# Calculated values of minimum optical phonon frequency, formation energy and volume per atom across crystals that contain lithium

For 8 crystals that contain lithium, the minimum optical phonon frequency, formation energy and volume per atom were calculated with PBEsol using VASP, and the results are collected in the table below.

```
crystal	min. optical phonon at Γ (cm⁻¹)	formation energy (eV/atom)	volume per atom (Å³)
LiCo2Sn (Heusler)	200	-0.054	12.53
Li3Al (I4/mmm)	188	-0.072	16.61
Li2MnO2 (P-3m1)	160	-1.623	9.10
CaLiGaAs2 (P3m1)	81	-0.760	20.85
LiCuSb (P6_3mc)	48	-0.278	17.42
LiGaS2 (Pmmm)	-160	-0.626	21.52
LiBiO3 (R-3c)	-172	-1.281	11.99
Li2TaNbO6 (Fm-3m)	-226	-2.577	12.12
```

On the whole, the minimum optical phonon frequency tends to rise with the formation energy. LiGaS2 and Li2MnO2 go against this tendency. LiGaS2 has the higher formation energy (−0.626 eV/atom against −1.623 eV/atom), yet its minimum optical phonon frequency is lower (−160 cm⁻¹ against 160 cm⁻¹). For the 3 entries that contain oxygen, the mean formation energy comes to −1.827 eV/atom. For all other entries it is −0.358 eV/atom. The formation energy ranges from −2.577 eV/atom for Li2TaNbO6 to −0.054 eV/atom for LiCo2Sn.

A negative value in the table denotes an imaginary frequency, which indicates that the structure is not stable in this form.